**Density and volume per atom across a set of crystals that contain yttrium**

For 16 crystals that contain yttrium, we collect here the density and volume per atom as calculated with SevenNet-0 using SevenNet. Unlike the other columns, the mean atomic mass comes from the formula alone rather than from the calculations.

```
crystal    structure  density (g/cm³)  volume per atom (Å³)  mean atomic mass (u)
YMnO3             R3            5.266                 12.10                    38
NaYZr2O6        Amm2            4.464                 14.52                    39
YFeSi         P4/nmm            5.381                 17.78                    58
YCrO3           R-3c            5.489                 11.43                    38
YScGa2O6      P2_1/c            5.056                 12.13                    37
LuY3O6            R3            6.109                 14.61                    54
YTiO3           Pnma            5.218                 11.76                    37
Y2C3           I-43d            5.028                 14.13                    43
Y2SO2          P-3m1            4.785                 16.79                    48
YAuO2           R-3m            7.726                 17.08                    79
YPt2SnP       P4/nmm           10.387                 20.10                   126
YRu2        P6_3/mmc            8.944                 18.01                    97
K2YAuCl6       Fm-3m            3.099                 30.90                    58
YBrO          P4/nmm            4.391                 23.30                    62
Y2Hf2O7         C2/m            5.904                 16.54                    59
YTaSiGeO8        I-4            6.492                 10.63                    42
```

The largest volume per atom in the table belongs to K2YAuCl6 (30.90 Å³), and the smallest to YTaSiGeO8 (10.63 Å³). Looking down the table, the crystals with a larger volume per atom mostly show a higher mean atomic mass as well. Not every crystal follows this pattern. Compare YScGa2O6 and YTaSiGeO8, whose volume per atom values are 12.13 Å³ and 10.63 Å³, respectively. Although the volume per atom of YScGa2O6 is larger, its mean atomic mass (37 u) is lower than that of YTaSiGeO8 (42 u). Of the crystals in the table, 11 contain oxygen. Their mean volume per atom is 14.63 Å³, against 20.18 Å³ for the others. With a volume per atom of 17.78 Å³ for YFeSi and 18.01 Å³ for YRu2, the two are almost alike in this respect, but their mean atomic mass is quite different: 58 u against 97 u.